**Band gaps of crystals that contain oxygen**

Using VASP 6.6.1, the band gaps of the 8 crystals that contain oxygen collected in this table were computed with LDA. The column of mean atomic masses is derived from the formulas rather than computed.

| crystal | mean atomic mass (u) | band gap (eV) |
|---|---|---|
| MgO (P4mm) | 20.2 | 5.02 |
| ZrO2 (Pca2_1) | 41.1 | 3.89 |
| H6C2SO (P2_1/c) | 7.8 | 3.85 |
| TiO2 (rutile) | 26.6 | 1.81 |
| SnO (Pmn2_1) | 67.4 | 1.38 |
| SrTeO (I4mm) | 77.1 | 0.91 |
| SnO (P4/nmm) | 67.4 | 0.00 |
| In2O (P-3m1) | 81.9 | 0.00 |

Close agreement in band gap between ZrO2 (3.89 eV) and H6C2SO (3.85 eV) is not matched by their mean atomic mass, which is 41.1 u and 7.8 u. In most cases, a larger band gap goes together with a lower mean atomic mass. This does not hold for SrTeO compared with SnO (P4/nmm). With a larger band gap, 0.91 eV versus 0.00 eV, SrTeO nonetheless has a higher mean atomic mass, 77.1 u versus 67.4 u.